**Crystals of space group P3m1: band gap and effective hole mass**

Take 6 crystals of space group P3m1. Their band gap and effective hole mass were worked out with r2SCAN+rVV10 in VASP 6.6.1, and that is what the table shows. Unlike the other columns, the mean atomic mass follows from the formula alone.

| crystal | mean atomic mass (u) | band gap (eV) | hole mass (mₑ) |
|---|---|---|---|
| ScGe2SbSe5 | 79 | 0.7 | 0.84 |
| InGeBi3Se7 | 114 | 0.8 | 0.48 |
| Al3Sb2As | 67 | 0.8 | 0.22 |
| MgZrGe2O5 | 38 | 1.3 | 4.15 |
| ZrPCl | 53 | 2.1 | 1.26 |
| LaScO3 | 46 | 4.0 | 1.99 |

Of all the crystals here, the band gap is largest for LaScO3 (4.0 eV) and smallest for ScGe2SbSe5 (0.7 eV). On the whole, the larger the band gap, the lower the mean atomic mass, as a rule rather than without fail. The tendency does not hold for every pair. InGeBi3Se7 has the larger band gap (0.8 eV against 0.7 eV for ScGe2SbSe5), yet its mean atomic mass of 114 u is higher than that of ScGe2SbSe5, at 79 u. If you split the table, the 3 crystals that contain germanium come to a mean band gap of 0.9 eV, and the rest to 2.3 eV.